The calculations cover 11 point defects in crystals that contain palladium. They were run with HISS in the unnamed plane-wave code. The table collects the resulting density of states near the Fermi level, change in volume per atom and distance to the site's neighbours.

```
crystal,crystal structure,defect,DOS within 0.4 eV of the Fermi level (states/eV per atom),change in volume (%),mean distance to neighbours (Å)
Ti3Pd5,P4/mmm,"Hf-doped, cell of 32 atoms",0.415,1.120,2.95
AlPd,P2_13,"Pt-doped, cell of 32 atoms",0.219,-0.031,2.78
AgPd2Sn,P4/mmm,"Au-doped, cell of 32 atoms",0.371,0.572,2.86
PdTe2,CdI2 type,"Pt-doped, cell of 27 atoms",0.325,0.407,2.67
In7Pd3,Im-3m,"Pt-doped, cell of 40 atoms",0.176,-0.048,2.79
Pd,fcc,3.7% Re,0.953,-0.519,2.69
BaZnPdSb2,P4/nmm,"Bi-doped, cell of 30 atoms",0.198,0.669,2.84
CuPd2Sn,P4/mmm,25% Pb,0.304,1.407,2.84
Au2PdSn3,R-3c,16.7% Ga,0.281,-2.771,2.69
PdPt2,I4/mmm,"Ga-doped, cell of 27 atoms",0.896,-0.327,2.73
Ti2PdPt9,P4/mmm,"Cu-doped, cell of 24 atoms",0.456,-0.672,2.70
```

The largest change in volume per atom in the table is that of CuPd2Sn with 25% Pb. The smallest is that of Au2PdSn3 with 16.7% Ga. A larger change in volume per atom usually means a larger distance to the site's neighbours in this table. The link is a tendency, not an exact one. One exception is Pt-doped PdTe2 against Ga-doped PdPt2. Pt-doped PdTe2 has the larger change in volume per atom (0.407 % against -0.327 %). Yet its distance to the site's neighbours is smaller: 2.67 Å against 2.73 Å.